Crystals of space group Pm: volume per atom, formation energy and density

We calculated volume per atom, formation energy and density for 12 crystals of space group Pm with PBEsol, using CP2K. The table gives the results. Calculations of this kind do not show whether all of these crystals can be made, and some exist only on paper.

| crystal | volume per atom (Å³) | formation energy (eV/atom) | density (g/cm³) |
|---|---|---|---|
| Al4PN3 | 12.60 | −1.0533 | 3.0 |
| Si4GeSn3 | 26.26 | 0.1459 | 4.3 |
| ZrCrO5 | 12.20 | −2.2056 | 4.3 |
| SiSn | 27.73 | 0.1928 | 4.4 |
| Al2In4B2Sb3As5 | 25.47 | 0.0605 | 5.2 |
| Ni6Pd2Si7Ge | 12.84 | −0.5213 | 6.7 |
| Co6Pd2Si7Ge | 12.43 | −0.5009 | 7.0 |
| TiCo2PtSi4 | 13.31 | −0.5266 | 7.4 |
| ZrTi2Pb3O9 | 13.30 | −2.4461 | 7.9 |
| V2WCN2 | 9.83 | −0.7446 | 9.2 |
| NiPtSi2 | 13.49 | −0.6338 | 9.5 |
| CoPdPt2Si4 | 13.99 | −0.6633 | 9.9 |

The volume per atom is largest for SiSn, at 27.73 Å³, and smallest for V2WCN2, at 9.83 Å³. Where the volume per atom is larger, the formation energy is mostly higher as well. An exception: the volume per atom of CoPdPt2Si4 is larger than that of Co6Pd2Si7Ge (13.99 Å³ against 12.43 Å³), whereas its formation energy is lower (−0.6633 eV/atom against −0.5009 eV/atom). The tendency also fails for ZrTi2Pb3O9 and V2WCN2. With volume per atom values of 13.30 Å³ and 9.83 Å³, ZrTi2Pb3O9 has the larger volume per atom, yet its formation energy, −2.4461 eV/atom, is lower than that of V2WCN2, −0.7446 eV/atom. Similar volume per atom does not mean similar formation energy: ZrCrO5 and Co6Pd2Si7Ge have 12.20 Å³ and 12.43 Å³, but −2.2056 eV/atom and −0.5009 eV/atom.